## A table of volume per atom and density for crystals that contain phosphorus

Below you will find 17 crystals that contain phosphorus. Their volume per atom and density were calculated with PBE, and VASP was the program used. The column with the mean atomic mass is worked out from the formula and is not an output of the calculations.

```json
[
  {"crystal": "BP2", "structure": "P4/nmm", "mean atomic mass (u)": 24.3, "volume per atom (Å³)": 15.1, "density (g/cm³)": 2.7},
  {"crystal": "BiP2", "structure": "fluorite", "mean atomic mass (u)": 90.3, "volume per atom (Å³)": 25.4, "density (g/cm³)": 5.9},
  {"crystal": "Ge2BiP3", "structure": "P6/mmm", "mean atomic mass (u)": 74.5, "volume per atom (Å³)": 20.6, "density (g/cm³)": 6.0},
  {"crystal": "GaIn3P2", "structure": "P4/mmm", "mean atomic mass (u)": 79.4, "volume per atom (Å³)": 26.0, "density (g/cm³)": 5.1},
  {"crystal": "BP", "structure": "P6_222", "mean atomic mass (u)": 20.9, "volume per atom (Å³)": 10.8, "density (g/cm³)": 3.2},
  {"crystal": "Si7P", "structure": "R-3m", "mean atomic mass (u)": 28.4, "volume per atom (Å³)": 20.2, "density (g/cm³)": 2.3},
  {"crystal": "BiP2", "structure": "P4/mbm", "mean atomic mass (u)": 90.3, "volume per atom (Å³)": 25.6, "density (g/cm³)": 5.9},
  {"crystal": "Al3BP4", "structure": "Pm-3m", "mean atomic mass (u)": 27.0, "volume per atom (Å³)": 15.1, "density (g/cm³)": 3.0},
  {"crystal": "Lu2AsP", "structure": "P4/mmm", "mean atomic mass (u)": 114.0, "volume per atom (Å³)": 22.2, "density (g/cm³)": 8.5},
  {"crystal": "Ga4P3N", "structure": "Amm2", "mean atomic mass (u)": 48.2, "volume per atom (Å³)": 18.4, "density (g/cm³)": 4.3},
  {"crystal": "Si2GeP3", "structure": "R-3m", "mean atomic mass (u)": 37.0, "volume per atom (Å³)": 17.3, "density (g/cm³)": 3.5},
  {"crystal": "GaP2", "structure": "R-3m", "mean atomic mass (u)": 43.9, "volume per atom (Å³)": 21.0, "density (g/cm³)": 3.5},
  {"crystal": "Al4B3P", "structure": "P-6m2", "mean atomic mass (u)": 21.4, "volume per atom (Å³)": 12.2, "density (g/cm³)": 2.9},
  {"crystal": "Ga2P", "structure": "P6/mmm", "mean atomic mass (u)": 56.8, "volume per atom (Å³)": 18.1, "density (g/cm³)": 5.2},
  {"crystal": "GeSnP6", "structure": "R3m", "mean atomic mass (u)": 47.1, "volume per atom (Å³)": 20.1, "density (g/cm³)": 3.9},
  {"crystal": "Ga4P3N", "structure": "I-42m", "mean atomic mass (u)": 48.2, "volume per atom (Å³)": 18.2, "density (g/cm³)": 4.4},
  {"crystal": "InP", "structure": "WC type", "mean atomic mass (u)": 72.9, "volume per atom (Å³)": 22.1, "density (g/cm³)": 5.5}
]
```

- A quick scan shows that the density ranges from 2.3 g/cm³ for Si7P up to 8.5 g/cm³ for Lu2AsP.
- As a general pattern, the mean atomic mass tends to be higher where the density is higher. Some crystals may not follow it.
- Looking closely, BP and Si7P do not fit the pattern. The density is 3.2 g/cm³ for BP and 2.3 g/cm³ for Si7P, while the mean atomic mass is 20.9 u for BP and 28.4 u for Si7P, so the mean atomic mass of BP is lower.
- Compare the volumes per atom: 20.2 Å³ for Si7P and 10.8 Å³ for BP. This explains why Si7P is the less dense crystal even though its atoms are heavier, because density is mean atomic mass divided by volume per atom.